**Table of change in volume per atom, maximum gap near the Fermi level and maximum atomic spin moment for point defects in crystals that contain silicon**

r2SCAN+D3(BJ) calculations in the unnamed code gave the change in volume per atom, maximum gap near the Fermi level and maximum atomic spin moment listed here for 16 point defects in crystals that contain silicon.

| crystal | crystal structure | defect | change in volume (%) | max. gap near the Fermi level (eV) | max. spin moment of an atom (μB) |
|---|---|---|---|---|---|
| HfSiO4 | I4_1/amd | Rh-doped, cell of 48 atoms | −0.23 | 2.630 | 0.552 |
| TiSiO4 | P2_1 | 4.17% N | −0.72 | 2.377 | 0.546 |
| SiO2 | P4_2/mnm | Re-doped, cell of 48 atoms | 2.66 | 2.642 | 0.530 |
| SiC | wurtzite | Au-doped, cell of 72 atoms | 1.28 | 1.153 | 0.429 |
| YSiTe3 | P-31m | Sb-doped, cell of 30 atoms | −0.59 | 0.386 | 0.270 |
| ZnAg2SiS4 | Pc | As-doped, cell of 32 atoms | 0.77 | 1.488 | 0.270 |
| ZnCu2SiS4 | Pmn2_1 | Ga-doped, cell of 32 atoms | 1.23 | 0.668 | 0.240 |
| Ca2SiO4 | I4/mmm | Sb-doped, cell of 35 atoms | 7.14 | 3.284 | 0.224 |
| SiS2 | Ibam | Sb-doped, cell of 36 atoms | 2.52 | 1.860 | 0.211 |
| SiSe2 | Ibam | Cu-doped, cell of 36 atoms | −1.45 | 1.551 | 0.182 |
| CdCu2SiS4 | Pmn2_1 | Sb-doped, cell of 32 atoms | 3.30 | 0.873 | 0.181 |
| Si3SnO8 | Immm | Bi-doped, cell of 48 atoms | 2.00 | 1.994 | 0.154 |
| BeAg2SiS4 | I-4 | Sb-doped, cell of 40 atoms | 2.70 | 1.170 | 0.129 |
| Cd2SiGeO6 | R3 | Ga-doped, cell of 40 atoms | 1.57 | 2.610 | 0.071 |
| Mg2SiSnO6 | R3 | Al-doped, cell of 40 atoms | 1.28 | 4.416 | 0.064 |
| Si3N4 | I-43d | Al-doped, cell of 56 atoms | 0.77 | 4.657 | 0.058 |

Across these crystals, the maximum atomic spin moment showed no clear dependence on the maximum gap near the Fermi level. A mean maximum gap near the Fermi level of 2.850 eV was found for the 7 crystals that contain oxygen, and of 1.534 eV for the others.